This table collects calculated elastic constant C44, minimum optical phonon frequency and elastic constant C33 for 13 crystals that contain titanium, obtained with PET-MAD-S 1.6 as implemented in UPET.

```
crystal,structure,C44 (GPa),min. optical phonon at Γ (cm⁻¹),C33 (GPa)
CsTi2PC,P4mm,0.8,62.9,64.69
Ti2P4Te,P-6m2,10.9,-212.5,170.30
TiAgRu2,P4/mmm,67.0,114.3,177.56
TiSn2N4,I-42d,72.9,100.8,196.33
Ti2Al10W3Mo,P4mm,85.8,59.4,253.47
Ti3Al2W3C4,P-3m1,149.8,55.5,323.99
HfTiNbN3,P3m1,174.5,110.4,366.71
TiNb4C2N3,R-3m,157.9,90.3,376.16
Ti2MoSi2C5,R3m,68.5,89.8,410.78
HfTi2CN2,P3m1,190.9,138.1,423.06
TiSi4C5,R3m,95.2,121.8,463.72
HfTiN2,P4/mmm,98.7,164.9,540.25
TiMo3N4,P-6m2,194.2,113.8,545.05
```

Where the elastic constant C33 is higher, the elastic constant C44 is in most cases higher too. Compared with HfTiNbN3, TiSi4C5 has the higher elastic constant C33 (463.72 GPa against 366.71 GPa), but its elastic constant C44, 95.2 GPa, is lower than the 174.5 GPa of HfTiNbN3. The 3 crystals that contain hafnium have a mean elastic constant C33 of 443.34 GPa, while the others average 298.20 GPa.

Negative entries in this table stand for imaginary frequencies. A structure with such a mode is not stable in the form shown.